### Calculated defect formation energy and outward shift of the neighbours of point defects in crystals that contain niobium

For 15 point defects in crystals that contain niobium, we collect here the defect formation energy and outward shift of the neighbours as obtained from PET-OMAD-S calculations carried out in UPET.

| crystal | crystal structure | defect | defect formation energy (eV) | mean outward shift of neighbours (Å) |
|---|---|---|---|---|
| Ti2Ta2NbC5 | Cm | Ti vacancy (site 2 of 2), cell of 29 atoms | 6.369 | 0.043 |
| NbSi2C3 | P3m1 | Si vacancy (site 2 of 2), cell of 23 atoms | 6.143 | 0.211 |
| TaNbP2 | Cm | P vacancy (site 4 of 6), cell of 35 atoms | 4.286 | -0.005 |
| NbIrRu2 | P4/mmm | Ir vacancy, cell of 31 atoms | 3.092 | -0.011 |
| Nb4GaSe8 | F-43m | Se vacancy (4-fold site), cell of 25 atoms | 3.040 | -0.110 |
| Ta7Nb9 | Pm-3m | Nb vacancy (next to 8 Nb), cell of 31 atoms | 2.602 | -0.085 |
| TiNbAl6 | Cmmm | Al-on-Ti antisite, cell of 32 atoms | 2.320 | 0.036 |
| TiTa2NbAl12 | Pmmm | Al vacancy (site 5 of 6), cell of 31 atoms | 2.007 | -0.025 |
| NbTe2 | C2/m | Te vacancy (site 3 of 3), cell of 26 atoms | 1.876 | 0.024 |
| ZrHf4NbN6 | P3m1 | Nb-on-Hf antisite (site 3 of 4), cell of 36 atoms | 1.431 | 0.029 |
| NbAl6W | P4/mmm | Al vacancy (next to 8 Al and 4 W), cell of 31 atoms | 1.047 | -0.032 |
| Ta4NbC5 | R-3m | C vacancy (site 1 of 3), cell of 39 atoms | 0.206 | 0.066 |
| TaNbC2 | R-3m | Nb-on-Ta antisite, cell of 28 atoms | 0.131 | 0.020 |
| Nb3Ag | P2/m | Ag-on-Nb antisite (site 1 of 2), cell of 32 atoms | -0.099 | 0.015 |
| HfTa2NbC4 | Cmmm | Ta-on-Nb antisite, cell of 32 atoms | -0.160 | -0.013 |

There is no evident connection here between the outward shift of the neighbours and the defect formation energy. Among these crystals, the Si vacancy in NbSi2C3 has the largest outward shift of the neighbours, at 0.211 Å, while the Se vacancy in Nb4GaSe8 has the smallest, at -0.110 Å. The defect energies are for neutral defects, with atoms exchanged with the pure elements.